Listed here are 10 crystals of three elements together with their elastic constant C33, density and volume per atom. The calculations used MACE-MPA-0 as implemented in MACE 0.3.16.

```json
[
  {"crystal": "PdIrGe", "structure": "P4/nmm", "C33 (GPa)": 220.1, "density (g/cm³)": 12.8, "volume per atom (Å³)": 16.12},
  {"crystal": "Ta3Al5W2", "structure": "P4/mmm", "C33 (GPa)": 247.1, "density (g/cm³)": 10.7, "volume per atom (Å³)": 16.15},
  {"crystal": "GaBiN2", "structure": "R-3m", "C33 (GPa)": 299.3, "density (g/cm³)": 9.5, "volume per atom (Å³)": 13.39},
  {"crystal": "Hf2Ag2O5", "structure": "P4/mmm", "C33 (GPa)": 125.9, "density (g/cm³)": 8.0, "volume per atom (Å³)": 14.98},
  {"crystal": "CrMoN2", "structure": "P6_3/mmc", "C33 (GPa)": 810.7, "density (g/cm³)": 7.8, "volume per atom (Å³)": 9.32},
  {"crystal": "MoSiGe", "structure": "I4mm", "C33 (GPa)": 372.0, "density (g/cm³)": 7.5, "volume per atom (Å³)": 14.48},
  {"crystal": "CuPbS2", "structure": "P4/mmm", "C33 (GPa)": 117.7, "density (g/cm³)": 6.7, "volume per atom (Å³)": 20.89},
  {"crystal": "AlNiCu", "structure": "I-4m2", "C33 (GPa)": 106.8, "density (g/cm³)": 5.8, "volume per atom (Å³)": 14.35},
  {"crystal": "RbLaBi", "structure": "I4/mmm", "C33 (GPa)": 33.9, "density (g/cm³)": 5.6, "volume per atom (Å³)": 42.85},
  {"crystal": "ZnPbS2", "structure": "P3m1", "C33 (GPa)": 63.8, "density (g/cm³)": 5.2, "volume per atom (Å³)": 26.71}
]
```

The elastic constant C33 is highest for CrMoN2 and lowest for RbLaBi, at 810.7 GPa and 33.9 GPa respectively. As a rule, the entries with a higher elastic constant C33 are those with a smaller volume per atom. Ta3Al5W2 and AlNiCu go against this: Ta3Al5W2 has the higher elastic constant C33 of the two (247.1 GPa against 106.8 GPa), yet its volume per atom is larger, 16.15 Å³ against 14.35 Å³.